**Pair interaction energy and gap between filled and empty levels of point defects in crystals that contain nitrogen**

The table below gives the pair interaction energy and gap between filled and empty levels of 6 point defects in crystals that contain nitrogen. All values come from PBEsol calculations carried out in VASP.

| crystal | crystal structure | defect | pair interaction energy, negative for attraction (eV) | gap between filled and empty levels (eV) |
|---|---|---|---|---|
| GaAl3N4 | P-43m | close pair of Si dopants, cell of 32 atoms | -4.0 | 0.657 |
| Si3N4 | P31c | close pair of C dopants, cell of 28 atoms | -0.3 | 0.518 |
| Si2N2O | Cmc2_1 | middle pair of Nb dopants, cell of 40 atoms | -0.3 | 0.359 |
| Si3Ge3N8 | R3 | close pair of Se dopants, cell of 28 atoms | -2.5 | 0.000 |
| MgGeN2 | Pna2_1 | far pair of S dopants, cell of 32 atoms | -0.4 | 0.000 |
| Y2Sc2InN5 | R3m | close pair of Si dopants, cell of 30 atoms | -3.4 | 0.000 |

We find no clear connection between the pair interaction energy and the gap between filled and empty levels of these crystals. Averaged over the 3 crystals that contain silicon, the pair interaction energy is -1.0 eV. For the rest of the table it is -2.6 eV.